The table lists 17 crystals that contain lithium with their Young's modulus and Poisson's ratio. We calculate all values with PET-OMAD-S in UPET.

| crystal | Young's modulus (GPa) | Poisson's ratio |
|---|---|---|
| Li7Pb2 (Cmmm) | 44 | 0.198 |
| BaLiP (P6_3/mmc) | 68 | 0.209 |
| Li7BiO6 (R3) | 139 | 0.218 |
| Li2TaNbO6 (R-3) | 222 | 0.236 |
| LiNi3H4 (Pm-3m) | 245 | 0.271 |
| Li2AlPt (F-43m) | 99 | 0.309 |
| LiAg2 (CdI2 type) | 78 | 0.309 |
| Li2PdH4 (I4/mmm) | 39 | 0.312 |
| Li2GaAu (F-43m) | 76 | 0.312 |
| LiCd (Fd-3m) | 46 | 0.317 |
| Li2AgSn (Heusler) | 50 | 0.319 |
| LiAgS2 (Pnnm) | 43 | 0.322 |
| Li3MgAl4 (P-4m2) | 48 | 0.328 |
| LiAlTe2 (I-42d) | 29 | 0.330 |
| Li3Au (Fm-3m) | 33 | 0.352 |
| Li3Ag (Fm-3m) | 23 | 0.357 |
| Li2AgBi (Pm-3m) | 30 | 0.381 |

- Li2AgBi has the highest Poisson's ratio in the table, at 0.381. Li7Pb2 has the lowest, at 0.198.
- The Young's modulus and the Poisson's ratio tend to move in opposite directions. A higher Young's modulus usually goes with a lower Poisson's ratio.
- An exception is Li2AlPt against Li7Pb2: Li2AlPt has the higher Young's modulus of the two (99 GPa against 44 GPa), yet its Poisson's ratio of 0.309 is higher than that of Li7Pb2 (0.198).